**Table of band gap and mean nearest-neighbour distance for crystals of space group R3m**

This page lists the band gap and mean nearest-neighbour distance of 9 crystals of space group R3m. I calculated all values with r2SCAN in VASP.

```
crystal,band gap (eV),mean nearest-neighbour distance (Å)
GaHgSbS,0.00,2.476
Al2CuAg,0.00,2.637
Sc2Al2In3N7,2.15,2.197
ZnSiO3,2.81,1.785
AlGa3TlAs5,0.00,2.474
K2HN,0.95,1.793
CdSiTeC,0.00,2.113
AlCuSe2,0.00,2.363
InBBi2,0.00,2.551
```

Of all entries, Al2CuAg has the largest mean nearest-neighbour distance, at 2.637 Å, and ZnSiO3 has the smallest, at 1.785 Å. Crystals with a larger band gap mostly have a smaller mean nearest-neighbour distance, though not in every case. One exception is Sc2Al2In3N7: its band gap is larger than that of K2HN (2.15 eV against 0.95 eV), yet its mean nearest-neighbour distance is larger (2.197 Å against 1.793 Å).